### Computed minimum direct gap and volume per atom for a set of crystals of space group I-4m2

The table below collects the calculated minimum direct gap and volume per atom of 7 crystals of space group I-4m2, obtained with MS-PBEl in VASP. Unlike the other columns, the mean atomic mass comes from the formula, not from the calculations.

| crystal | mean atomic mass (u) | minimum direct gap (eV) | volume per atom (Å³) |
|---|---|---|---|
| HfTiO4 | 48.4 | 2.883 | 12.85 |
| TiSnO4 | 38.4 | 3.052 | 12.95 |
| ZrTiO4 | 33.8 | 2.885 | 13.12 |
| MgZn4O5 | 36.6 | 1.217 | 12.21 |
| MgZn4Te5 | 92.4 | 1.573 | 30.03 |
| TiGeO4 | 30.7 | 3.003 | 11.25 |
| TiSiO4 | 23.3 | 2.765 | 10.26 |

With 3.052 eV, TiSnO4 has the largest minimum direct gap in the table, and MgZn4O5 has the smallest, at 1.217 eV. Judging from this table, the minimum direct gap says little about the mean atomic mass. Down the series TiSiO4 2.765 eV, TiGeO4 3.003 eV, TiSnO4 3.052 eV, the minimum direct gap rises at each step.